Crystals of space group R-3m that contain nitrogen compared by volume per atom, density and formation energy

The rows hold 14 crystals of space group R-3m that contain nitrogen. Their volume per atom, density and formation energy are calculated values, obtained with LAK in VASP 6.6.1. Mean atomic masses follow from the formulas. They are not results of the calculations.

```
crystal     volume per atom (Å³)  density (g/cm³)  mean atomic mass (u)  formation energy (eV/atom)
YGaN2                      12.26            6.320                  46.7                     -0.9055
Zr2Hf2CN3                  12.34            9.986                  74.2                     -1.6487
Sc2InB2N5                   9.56            5.146                  29.6                     -0.0126
GaIn3N4                    12.13            8.046                  58.8                      0.0361
TaCuN2                     12.80            8.835                  68.1                     -0.7777
In3BN4                     11.16            7.649                  51.4                      0.6091
MgGeN2                      9.51            5.455                  31.2                     -0.4367
Sc2Ga2InN5                 11.12            6.185                  41.4                     -0.8436
GaInN2                     11.26            7.834                  53.1                      0.0091
ZrCdN2                     13.37            7.190                  57.9                     -0.9024
Y2Sc2InN5                  13.27            5.664                  45.3                     -1.5470
InAlN2                     10.58            6.662                  42.5                     -0.4853
AlIn3N4                    11.80            7.518                  53.4                     -0.1864
ScInN2                     12.34            6.319                  46.9                     -1.0054
```

The largest volume per atom belongs to ZrCdN2 (13.37 Å³), and the smallest volume per atom to MgGeN2 (9.51 Å³). Where the mean atomic mass is higher, the volume per atom is mostly larger too. GaIn3N4 breaks the tendency. With 58.8 u, its mean atomic mass is higher than the 45.3 u of Y2Sc2InN5. Its volume per atom of 12.13 Å³ is smaller than the 13.27 Å³ of Y2Sc2InN5.